# Films with (110) faces: calculated electron affinity, ionisation energy and minimum direct gap

For 12 films with (110) faces, the electron affinity, ionisation energy and minimum direct gap given below were obtained from r2SCAN calculations performed with GPAW. Prior to these calculations, the geometries were relaxed with PBE.

| crystal | crystal structure | film | electron affinity (eV) | ionisation energy (eV) | minimum direct gap (eV) |
|---|---|---|---|---|---|
| ZrGeTe4(110) | Cmc2_1 | 7.7 Å | 4.380 | 4.9 | 0.53 |
| SiGeSn2(110) | C2/m | 12.2 Å, H-capped | 3.834 | 4.9 | 1.07 |
| InAs(110) | zinc blende | 8.7 Å | 4.095 | 5.2 | 1.07 |
| GaAs(110) | zinc blende | 16.3 Å | 4.060 | 5.2 | 1.13 |
| InCuTe2(110) | I-42d | 4.5 Å | 3.834 | 5.0 | 1.15 |
| AlCuTe2(110) | I-42d | 10.8 Å | 4.063 | 5.2 | 1.50 |
| InP(110) | zinc blende | 8.4 Å | 3.938 | 5.5 | 1.53 |
| GaP(110) | zinc blende | 9.7 Å | 4.294 | 5.6 | 1.96 |
| SiGe(110) | zinc blende | 4.0 Å, H-capped | 2.785 | 5.2 | 2.42 |
| SiC(110) | zinc blende | 9.3 Å, H-capped | 2.859 | 5.3 | 2.43 |
| AlAs(110) | zinc blende | 4.1 Å | 3.636 | 5.9 | 2.52 |
| BeS(110) | zinc blende | 5.2 Å | 4.097 | 6.8 | 3.01 |

The data suggest that the ionisation energy is generally higher in crystals whose minimum direct gap is larger. Not all crystals follow this pattern. The minimum direct gap is larger for InCuTe2(110) (1.15 eV) than for InAs(110) (1.07 eV), whereas the ionisation energy of InCuTe2(110) (5.0 eV) is lower than that of InAs(110) (5.2 eV). Of all entries, BeS(110) shows the largest minimum direct gap, 3.01 eV, and ZrGeTe4(110) the smallest, 0.53 eV. The 3 crystals that contain tellurium have a mean minimum direct gap of 1.06 eV, compared with 1.90 eV for the remainder.